The following table summarises minimum direct gap and volume per atom for 7 crystals that contain tungsten. The values were computed in GPAW 26.7.0 at the PBE level.

| crystal | structure | minimum direct gap (eV) | volume per atom (Å³) |
|---|---|---|---|
| Sr2WMoO8 | I-4 | 3.85 | 15.216 |
| MgCdW2O8 | P2 | 3.16 | 12.141 |
| WMoO6 | Cmm2 | 1.13 | 14.376 |
| WSe3 | P4/ncc | 0.60 | 32.777 |
| W3MoO12 | Amm2 | 0.35 | 14.363 |
| Na2WSe4 | P-62m | 0.24 | 23.918 |
| WMoO6 | P4/mmm | 0.21 | 13.945 |

The minimum direct gap and the volume per atom do not appear to be related in any clear way here.